## Table of volume per atom and density for crystals of space group Immm

Using ABINIT and PBEsol, the volume per atom and density were calculated for 15 crystals of space group Immm, as listed in the table below. Keep in mind that the mean atomic mass comes straight from the formula, not from the calculations.

```
crystal    volume per atom (Å³)  density (g/cm³)  mean atomic mass (u)
TaPd2                      15.3            14.27                   131
Hf2TiC3                    11.5            10.59                    73
W3SnO8                     11.5             9.62                    67
Y2In3N5                    13.3             7.38                    59
WSn3O8                     12.3             7.49                    56
Hf2TiSnO8                  11.8             7.62                    54
Y2Ga3N5                    11.6             6.53                    46
Sc3In2N5                   11.7             6.15                    43
K2ZnO2                     17.3             3.38                    35
Ca2MgS3                    20.7             2.68                    33
Y2Al3N5                    11.0             4.95                    33
Ca2MgO3                    12.2             3.46                    25
TiSi2GeO8                   8.8             4.77                    25
AlO                        12.6             2.83                    21
LiC                        11.4             1.38                     9
```

Crystals with a higher mean atomic mass mostly have a higher density as well. Y2In3N5 does not fit this tendency. Its mean atomic mass is higher than that of Hf2TiSnO8 (59 u against 54 u), yet its density is lower (7.38 g/cm³ against 7.62 g/cm³). Why is Y2In3N5 less dense than Hf2TiSnO8 when its atoms are heavier? Its volume per atom is larger, 13.3 Å³ against 11.8 Å³. Density equals mean atomic mass divided by volume per atom, so the extra room is enough to give Y2In3N5 the lower value. Looking at the density, LiC is at the low end of the table with 1.38 g/cm³ and TaPd2 at the high end with 14.27 g/cm³.